### Crystals of two elements compared by mean nearest-neighbour distance and formation energy

Here are 7 crystals of two elements with their mean nearest-neighbour distance and formation energy, all calculated with PBE in GPAW.

```
crystal,structure,mean nearest-neighbour distance (Å),formation energy (eV/atom)
Sr4Bi3,I-43d,3.421,-0.8973
InBi,CsCl type,3.372,0.0680
Sb3S4,P6_3/m,2.685,-0.0512
CoAs,NiAs type,2.412,-0.2457
Si9Sn,Cm,2.388,0.0513
RuSi,zinc blende,2.303,0.2953
SnC,P3m1,2.197,0.7376
```

As a rule, though not a strict one, a crystal with a higher formation energy has a smaller mean nearest-neighbour distance. Against this tendency, InBi has a higher formation energy than CoAs (0.0680 eV/atom against -0.2457 eV/atom) and yet a larger mean nearest-neighbour distance (3.372 Å against 2.412 Å).